### A table of mean nearest-neighbour distance and density of states near the Fermi level for crystals of three elements

The 11 crystals of three elements in the table were treated with PBEsol+D3 in GPAW 26.7.0, and their mean nearest-neighbour distance and density of states near the Fermi level are given as calculated. The mean atomic mass requires no calculation, since the formula alone fixes it.

| crystal | mean atomic mass (u) | mean nearest-neighbour distance (Å) | DOS within 0.2 eV of the Fermi level (states/eV per atom) |
|---|---|---|---|
| Hg2AsI (R3m) | 151 | 2.6605 | 0.090 |
| MgSnAs2 (P3m1) | 73 | 2.5587 | 0.091 |
| MgPbAs2 (P3m1) | 95 | 2.5957 | 0.120 |
| CaAl2Si2 (P-3m1) | 30 | 2.5927 | 0.148 |
| HgHF (P4/nmm) | 74 | 2.2260 | 0.166 |
| Ga4SbN3 (P-43m) | 55 | 2.1080 | 0.251 |
| MgSiAs2 (P3m1) | 51 | 2.3676 | 0.253 |
| MgGeAs2 (P3m1) | 62 | 2.4312 | 0.275 |
| LaInN2 (P4/mmm) | 70 | 2.4546 | 0.331 |
| AlSbAs2 (P-4m2) | 75 | 2.5288 | 0.381 |
| CeGaO3 (cubic perovskite) | 52 | 2.0921 | 2.368 |

The density of states near the Fermi level ranges from 0.090 states/eV per atom for Hg2AsI to 2.368 states/eV per atom for CeGaO3. Crystals with a larger mean nearest-neighbour distance tend to have a lower density of states near the Fermi level.

Compared with HgHF, AlSbAs2 has a larger mean nearest-neighbour distance (2.5288 Å against 2.2260 Å) but a higher density of states near the Fermi level (0.381 states/eV per atom against 0.166 states/eV per atom), contrary to the trend. The mean nearest-neighbour distance is 2.1080 Å for Ga4SbN3 and 2.0921 Å for CeGaO3, nearly equal, whereas the density of states near the Fermi level is clearly different at 0.251 states/eV per atom and 2.368 states/eV per atom respectively. The density of states near the Fermi level shows no steady trend down the group in MgSiAs2 0.253 states/eV per atom, MgGeAs2 0.275 states/eV per atom, MgSnAs2 0.091 states/eV per atom, MgPbAs2 0.120 states/eV per atom.